## Effective electron mass and band gap for a set of crystals that contain cadmium

We calculated effective electron mass and band gap for 13 crystals that contain cadmium with PBEsol. VASP 6.6.1 was used for all runs. The results are listed below.

| crystal | electron mass (mₑ) | band gap (eV) |
|---|---|---|
| CdTiO3 (I4/mcm) | 0.3 | 1.7 |
| MgZn2CdO4 (Amm2) | 0.2 | 0.7 |
| CdSn5O6 (Cm) | 0.3 | 0.4 |
| MgCd5S6 (P31m) | 0.2 | 1.4 |
| MgZn2Cd3O6 (Cm) | 0.1 | 0.4 |
| Ti3Cd2O8 (R-3m) | 0.5 | 1.7 |
| MgZn6CdO8 (Cm) | 0.1 | 0.8 |
| CdAl2O4 (R3m) | 0.3 | 2.3 |
| Mg4Zn2CdHgS8 (Cm) | 0.2 | 1.6 |
| CdP2O6 (C2/m) | 0.4 | 3.2 |
| MgCdCu4Si2Se8 (Pm) | 0.1 | 0.6 |
| CdAl2O4 (spinel) | 0.3 | 2.7 |
| Cd7Se2S5 (I-4m2) | 0.1 | 0.8 |

Averaged over the 6 crystals that contain magnesium, the band gap is 0.9 eV. Over the remaining crystals it is 1.8 eV. Crystals with a larger band gap mostly have a larger effective electron mass as well. The tendency does not hold for MgZn6CdO8 and CdSn5O6. Here MgZn6CdO8 has the larger band gap, 0.8 eV against 0.4 eV, but a smaller effective electron mass, 0.1 mₑ against 0.3 mₑ. CdAl2O4 (spinel) is another exception. It has the larger band gap (2.7 eV against 1.7 eV for Ti3Cd2O8), but its effective electron mass is smaller: 0.3 mₑ against 0.5 mₑ.

Measured band gaps are usually larger than those from PBEsol.